## Bulk modulus, Young's modulus and lattice parameter a of crystals of the Cu3Au type that contain platinum

This table holds calculated bulk modulus, Young's modulus and lattice parameter a for 10 crystals of the Cu3Au type that contain platinum. The method is MACE-MPA-0, the program MACE 0.3.16.

| crystal | bulk modulus (GPa) | Young's modulus (GPa) | a (Å) |
|---|---|---|---|
| NbPt3 | 232 | 204.6 | 4.00 |
| Au3Pt | 159 | 89.4 | 4.11 |
| PtIr3 | 376 | 449.0 | 3.88 |
| Fe3Pt | 168 | 131.4 | 3.74 |
| MnPt3 | 241 | 242.6 | 3.93 |
| ZnPt3 | 201 | 176.8 | 3.93 |
| InPt3 | 189 | 160.9 | 4.06 |
| PdPt3 | 227 | 159.1 | 3.96 |
| Co3Pt | 216 | 294.2 | 3.66 |
| PtW3 | 306 | 252.2 | 3.98 |

At 376 GPa, the bulk modulus of PtIr3 is the highest in the table. At 159 GPa, that of Au3Pt is the lowest. In most cases, the crystals with the higher bulk modulus also have the higher Young's modulus. Compare NbPt3 with Co3Pt: bulk modulus 232 GPa against 216 GPa, Young's modulus 204.6 GPa against 294.2 GPa. The bulk modulus of NbPt3 is higher, and still its Young's modulus is lower. Likewise, PdPt3 combines a higher bulk modulus than ZnPt3 (227 GPa against 201 GPa) with a lower Young's modulus (159.1 GPa against 176.8 GPa).